# Density of states near the Fermi level and outward shift of the neighbours: point defects in crystals that contain carbon

We calculated the density of states near the Fermi level and outward shift of the neighbours of 8 point defects in crystals that contain carbon with PBEsol, using the unnamed plane-wave code. The table collects the results.

| crystal | crystal structure | defect | DOS within 0.4 eV of the Fermi level (states/eV per atom) | mean outward shift of neighbours (Å) |
|---|---|---|---|---|
| Ta2WC3 | Cmcm | W-on-Ta antisite (site 2 of 2), cell of 24 atoms | 0.4 | -0.011 |
| Hf2CO | R-3m | C vacancy, cell of 27 atoms | 0.4 | 0.000 |
| V3Al2WC2 | P3m1 | W-on-Al antisite (next to 6 Al and 6 V), cell of 32 atoms | 0.6 | 0.002 |
| TaWC | P3m1 | Ta-on-W antisite, cell of 27 atoms | 0.3 | 0.006 |
| Ti3Ta3Al2C4 | P-3m1 | Ti vacancy (3-fold site), cell of 47 atoms | 0.4 | 0.031 |
| Ti6CN5 | C2/m | Ti vacancy (next to 6 N), cell of 23 atoms | 0.3 | 0.069 |
| Zr4C3N | Pm-3m | Zr vacancy (next to 4 C and 2 N), cell of 31 atoms | 0.2 | 0.107 |
| Si7Ge4C | Cm | Si vacancy (site 3 of 7), cell of 35 atoms | 0.2 | 0.140 |

The outward shift of the neighbours ranges from -0.011 Å for the W-on-Ta antisite in Ta2WC3 up to 0.140 Å for the Si vacancy in Si7Ge4C. Crystals with a larger outward shift of the neighbours mostly have a lower density of states near the Fermi level.

The W-on-Ta antisite in Ta2WC3 and the W-on-Al antisite in V3Al2WC2 are one counterexample. The outward shift of the neighbours of the W-on-Al antisite in V3Al2WC2 (0.002 Å) is larger than that of the W-on-Ta antisite in Ta2WC3 (-0.011 Å), but the density of states near the Fermi level of the W-on-Al antisite in V3Al2WC2 (0.6 states/eV per atom) is higher than that of the W-on-Ta antisite in Ta2WC3 (0.4 states/eV per atom). Of the crystals here, 3 contain tungsten. The outward shift of the neighbours averages -0.001 Å among them and 0.069 Å among the rest.